We ran r2SCAN calculations in the unnamed plane-wave code for 10 crystals of space group Amm2. The table shows the resulting densities. The column for mean atomic mass comes from the formula alone.

```
crystal   density (g/cm³)  mean atomic mass (u)
Ga3InP4              4.30                  56.0
PbZrO3               7.84                  69.3
TiAl                 3.87                  37.4
Ge7Sn                5.36                  78.4
GaIn3P4              4.59                  67.3
BaTiO3               5.95                  46.6
WC                  15.61                  97.9
AlB3P4               2.74                  22.9
B4As3N               5.00                  35.3
GaIn3As4             5.48                  89.2
```

The highest density in the table belongs to WC, at 15.61 g/cm³. The lowest belongs to AlB3P4, at 2.74 g/cm³. Where the mean atomic mass is higher, the density is usually higher too. Ga3InP4 breaks the pattern when set beside B4As3N. Its mean atomic mass is higher (56.0 u against 35.3 u). Its density, however, is lower (4.30 g/cm³ against 5.00 g/cm³). B4As3N has the lighter atoms of the two. It is still the denser one. The atoms of Ga3InP4 each occupy 21.59 Å³, compared with 11.72 Å³ for B4As3N. The extra room per atom is the whole reason Ga3InP4 is less dense. Ge7Sn and BaTiO3 are another exception. Ge7Sn has the higher mean atomic mass, with 78.4 u against 46.6 u. Yet its density is lower, with 5.36 g/cm³ against 5.95 g/cm³. Density is the mean atomic mass divided by the volume per atom. For Ge7Sn, the mean atomic mass is larger than for BaTiO3. But the volume per atom is also larger: 24.30 Å³ against 13.02 Å³. That difference in volume is why Ge7Sn ends up less dense. Averaged over the 3 crystals that contain phosphorus, the density is 3.88 g/cm³. For the rest it is 7.02 g/cm³.